How crystals of three elements differ in effective electron mass, effective hole mass, mean nearest-neighbour distance and minimum direct gap

Collected below are 10 crystals of three elements and their effective electron mass, effective hole mass, mean nearest-neighbour distance and minimum direct gap, each value the result of a PBE+D3(BJ) calculation in VASP.

```
crystal,electron mass (mₑ),hole mass (mₑ),mean nearest-neighbour distance (Å),minimum direct gap (eV)
BiSb3S6 (Cm),0.207,0.35,2.6771,0.315
CaMgCl4 (P2/m),0.514,1.29,2.5501,4.977
GaInSe2 (Pmn2_1),0.086,0.15,2.5096,0.466
GaInP2 (P-4m2),0.084,0.17,2.4213,0.954
HfPbN2 (P3m1),0.440,0.71,2.1167,1.089
AlGaO3 (R3c),0.330,1.53,1.8884,3.900
SiSb2O5 (Imm2),0.561,2.29,1.8643,1.170
Mg4H2O5 (P-3m1),0.394,1.07,1.6885,4.471
ScB5N6 (Amm2),0.684,1.36,1.4956,1.201
LiNO3 (R3m),2.621,2.09,1.4121,2.466
```

BiSb3S6 tops the list for mean nearest-neighbour distance with 2.6771 Å, while LiNO3 comes last with 1.4121 Å. As a rule, the effective electron mass falls as the mean nearest-neighbour distance rises in this table. The tendency has exceptions, among them CaMgCl4 and AlGaO3. Although the mean nearest-neighbour distance of CaMgCl4 is larger, at 2.5501 Å against 1.8884 Å, its effective electron mass is larger: 0.514 mₑ against 0.330 mₑ.